## Data for crystals that contain bismuth: calculated volume per atom, maximum atomic spin moment, density of states near the Fermi level and density

Listed here are 8 crystals that contain bismuth with their volume per atom, maximum atomic spin moment, density of states near the Fermi level and density. These are calculated values, obtained with PBE+D3(BJ) in VASP, not measurements.

\begin{tabular}{lrrrr}
\hline
crystal & volume per atom (Å³) & max. spin moment of an atom (μB) & DOS within 0.2 eV of the Fermi level (states/eV per atom) & density (g/cm³) \\
\hline
VBiAs2Cl2 (P-6m2) & 21.1 & 0.77 & 0.780 & 6.318 \\
TiIn2Bi2As (P-6m2) & 32.9 & 1.05 & 0.589 & 6.488 \\
CeBiSe2Cl2 (P4mm) & 24.4 & 0.85 & 1.207 & 6.559 \\
VBiSe4 (P3m1) & 23.3 & 1.33 & 0.777 & 6.848 \\
VBiSe4 (P2/m) & 23.2 & 0.65 & 0.535 & 6.878 \\
MnInBiTe4 (R3m) & 29.2 & 4.04 & 0.406 & 7.234 \\
TiCuBi2O6 (P4mm) & 13.3 & 0.60 & 0.280 & 7.831 \\
VBi2SbI2 (P-6m2) & 28.4 & 2.02 & 0.843 & 8.223 \\
\hline
\end{tabular}

The largest maximum atomic spin moment in the table belongs to MnInBiTe4 (4.04 μB). The smallest maximum atomic spin moment belongs to TiCuBi2O6 (0.60 μB). As a rule, crystals with a larger volume per atom also have a larger maximum atomic spin moment, though the tendency is not strict. One exception is TiIn2Bi2As. Its volume per atom is larger than that of VBi2SbI2 (32.9 Å³ against 28.4 Å³), yet its maximum atomic spin moment is smaller (1.05 μB against 2.02 μB).

It should be kept in mind that not every crystal listed here is known to be makeable. Some have so far been studied only in calculations.